This table contains 8 films that contain indium and their ionisation energy, minimum direct gap and electron affinity, each calculated with HSEsol in VASP 6.6.1. The calculations used structures previously relaxed with PBEsol.

| crystal | crystal structure | film | ionisation energy (eV) | minimum direct gap (eV) | electron affinity (eV) |
|---|---|---|---|---|---|
| ScInN2(110) | P4/mmm | 11.4 Å | 4.3 | 1.60 | 3.39 |
| AlIn2Sb2As(11-20) | P3m1 | 8.9 Å | 5.3 | 1.53 | 3.84 |
| In4AsP3(11-20) | – | 10 Å, As at the surface | 5.5 | 1.66 | 4.02 |
| In2AsP(110) | – | 9 Å, P at the surface | 5.6 | 1.54 | 4.01 |
| InP(110) | zinc blende | 6.2 Å | 5.6 | 1.69 | 4.54 |
| InN(10-10) | wurtzite | 9.2 Å | 5.8 | 1.01 | 4.76 |
| RbIn3Au2Te6(101) | – | 8 Å, Au at the surface | 5.8 | 2.03 | 3.94 |
| GaIn3N4(010) | Cm | 5.2 Å | 6.0 | 1.42 | 4.58 |

Of the crystals listed, GaIn3N4(010) has the highest ionisation energy (6.0 eV) and ScInN2(110) the lowest ionisation energy (4.3 eV). As a rule, though with exceptions, the crystals with a higher ionisation energy also have a larger electron affinity. RbIn3Au2Te6(101) and In4AsP3(11-20) run against this tendency: RbIn3Au2Te6(101) has the higher ionisation energy (5.8 eV against 5.5 eV), yet its electron affinity is smaller (3.94 eV against 4.02 eV).